We ran LDA (VWN) calculations in FLEUR for 9 crystals of space group P4/mmm, and the table shows the resulting Fermi velocity, degree of spin polarisation near the Fermi level and maximum atomic spin moment. The structures used here were relaxed beforehand with PBEsol. No calculation was needed for the mean atomic mass, because it is set by the formula of each crystal.

```
crystal,mean atomic mass (u),mean Fermi velocity (×10⁵ m/s),degree of spin polarisation (%),max. spin moment of an atom (μB)
CoPd,83,3.2,76.12,1.9
FeNi2Ge,61,1.8,72.07,2.0
CoPt,127,3.8,59.17,1.8
FeCu,60,3.5,56.31,2.3
Co2SiGe,55,2.7,46.83,0.5
NbCo2Ni,67,2.3,36.21,0.3
LaMnAu2,147,4.3,25.57,3.8
LaMnCu2,80,4.0,21.79,3.5
LaMnAg2,102,3.9,21.60,3.8
```

Grouping the rows helps here: the crystals that contain lanthanum, 3 in all, have a mean maximum atomic spin moment of 3.7 μB, and the others have a mean of 1.5 μB. Crystals with a higher Fermi velocity tend to have a larger maximum atomic spin moment as well, though not in every case. An example that goes the other way: the Fermi velocity of CoPt (3.8 ×10⁵ m/s) is higher than that of FeNi2Ge (1.8 ×10⁵ m/s), and still CoPt has a smaller maximum atomic spin moment, 1.8 μB compared with 2.0 μB.